A comparison of minimum direct gap and mean nearest-neighbour distance among single layers that contain selenium

The table below lists the minimum direct gap and mean nearest-neighbour distance of 9 single layers that contain selenium, calculated with PBEsol in VASP.

| crystal | minimum direct gap (eV) | mean nearest-neighbour distance (Å) |
|---|---|---|
| CdSe | 1.5 | 2.738 |
| LiSbTeSe | 0.2 | 2.694 |
| ScSb3Te3Se3 | 1.2 | 2.795 |
| MgGeSe2 | 1.0 | 2.526 |
| PtMoTeSe3 | 0.3 | 2.499 |
| ZnGeSe2 | 0.8 | 2.459 |
| WMoSe3S | 1.6 | 2.458 |
| PtSn2Se2S4 | 1.7 | 2.476 |
| Pt2SnSe6 | 1.3 | 2.519 |

Knowing the minimum direct gap of a crystal in this set tells us little about its mean nearest-neighbour distance.